# Volume per atom and Debye temperature for crystals of space group P-4m2

This page collects calculated volume per atom and Debye temperature for 9 crystals of space group P-4m2. The calculations used GFN1-xTB as implemented in tblite.

```
crystal   volume per atom (Å³)  elastic Debye temperature (K)
Ga3AlAs4                 23.42                          270.5
GaAlAs2                  22.81                          298.5
SiGe3                    23.72                          337.8
B2AsP                    12.53                          786.7
AlB3P4                   14.13                          753.8
GaInAs2                  25.19                          211.9
Al2AsP                   21.45                          393.0
GeC3                      8.62                          995.9
Al4As3P                  21.56                          350.7
```

Of all entries, GeC3 reaches the highest Debye temperature with 995.9 K, while GaInAs2 stays at 211.9 K, the lowest value listed. Crystals with a higher Debye temperature mostly have a smaller volume per atom. An exception appears with SiGe3, whose Debye temperature of 337.8 K exceeds that of Ga3AlAs4 (270.5 K). Its volume per atom, 23.72 Å³, is nevertheless larger than that of Ga3AlAs4, 23.42 Å³. Crystals that contain gallium (3 of them) average 260.3 K in Debye temperature, compared with 603.0 K for the remaining entries.